Listed below are the change in volume per atom and distance to the site's neighbours of 13 point defects in crystals that contain oxygen, each of them calculated at the CHGNet 0.3.0 level with the chgnet package.

| crystal | crystal structure | defect | change in volume (%) | mean distance to neighbours (Å) |
|---|---|---|---|---|
| KLaTi2O6 | P4/mmm | Ba-doped, cell of 40 atoms | 1.04 | 2.8628 |
| La2O3 | P-3m1 | 11.1% P | 10.37 | 2.8395 |
| La5LuO9 | Cm | 11.1% N | 0.20 | 2.4619 |
| ZrHfO4 | P2_1/m | 12.5% F | 1.76 | 2.1914 |
| Li5TaO5 | C2/m | 20% F | 3.22 | 2.1365 |
| ZrO2 | P4_2/nmc | 6.25% Ag | 1.51 | 2.1097 |
| LiNbO3 | R3c | 25% Te | 0.91 | 2.0919 |
| CoAgO2 | P6_3/mmc | 25% Zn | 3.62 | 2.0433 |
| IrO2 | Pa-3 | Ga-doped, cell of 24 atoms | -0.66 | 2.0326 |
| Li4H3BrO3 | P2_1/m | 12.5% Co | -1.77 | 2.0274 |
| PbTiO3 | P4mm | 10% Al | -0.23 | 1.8326 |
| HfO2 | P4_2/nmc | 25% Co | -3.12 | 1.8195 |
| SiGeN2O | P2_1 | 16.7% B | -3.39 | 1.5590 |

Within this set, La2O3 with 11.1% P has the largest change in volume per atom, at 10.37 %, whereas SiGeN2O with 16.7% B has the smallest change in volume per atom, at -3.39 %. As a rough tendency, rather than a strict rule, the change in volume per atom is larger for those crystals whose distance to the site's neighbours is larger. La5LuO9 with 11.1% N runs against this tendency: its distance to the site's neighbours of 2.4619 Å is larger than that of CoAgO2 with 25% Zn (2.0433 Å), yet its change in volume per atom, 0.20 %, is smaller than the 3.62 % found for CoAgO2 with 25% Zn. The comparison of Ba-doped KLaTi2O6 with Li5TaO5 with 20% F gives a further exception. Here the larger distance to the site's neighbours belongs to Ba-doped KLaTi2O6 (2.8628 Å, against 2.1365 Å for Li5TaO5 with 20% F), while the change in volume per atom of Ba-doped KLaTi2O6, at 1.04 %, is smaller than the 3.22 % found for Li5TaO5 with 20% F. Although the distance to the site's neighbours of Ba-doped KLaTi2O6 (2.8628 Å) is almost identical to that of La2O3 with 11.1% P (2.8395 Å), the two differ markedly in change in volume per atom, with 1.04 % against 10.37 %.